Listed below are 9 films with (11-20) faces together with their ionisation energy and electron affinity. The values come from HSE06@PBE calculations performed in GPAW 26.7.0. The geometries were taken from an earlier relaxation performed with PBE.

```
crystal	crystal structure	film	ionisation energy (eV)	electron affinity (eV)
InAlN2(11-20)	P3m1	8.3 Å	6.08	4.107
ZnS(11-20)	P6_3mc	7.7 Å	7.02	3.331
MgZnSe2(11-20)	P3m1	4.1 Å	6.79	3.123
GaAlP2(11-20)	P3m1	5.8 Å	6.18	4.325
AgSbTeSe(11-20)	P3m1	8.5 Å	5.44	4.039
MgZnO2(11-20)	P3m1	4.9 Å	7.14	3.269
ZnCdSeS(11-20)	R3m	6.1 Å	6.47	3.814
ZnSiN2(11-20)	P3m1	6.2 Å	6.40	3.756
AlGa2As3(11-20)	P3m1	10.2 Å	5.46	4.022
```

Of all entries, MgZnO2(11-20) shows the highest ionisation energy (7.14 eV). At the other end stands AgSbTeSe(11-20), with 5.44 eV. Crystals with a larger electron affinity tend to have a lower ionisation energy, although the trend is not without exceptions. GaAlP2(11-20) and AgSbTeSe(11-20) run counter to this tendency. GaAlP2(11-20) has the larger electron affinity of the two, 4.325 eV against 4.039 eV, but a higher ionisation energy, 6.18 eV against 5.44 eV. For the 5 entries that contain zinc, the ionisation energy averages 6.76 eV. The corresponding mean for the other entries is 5.79 eV.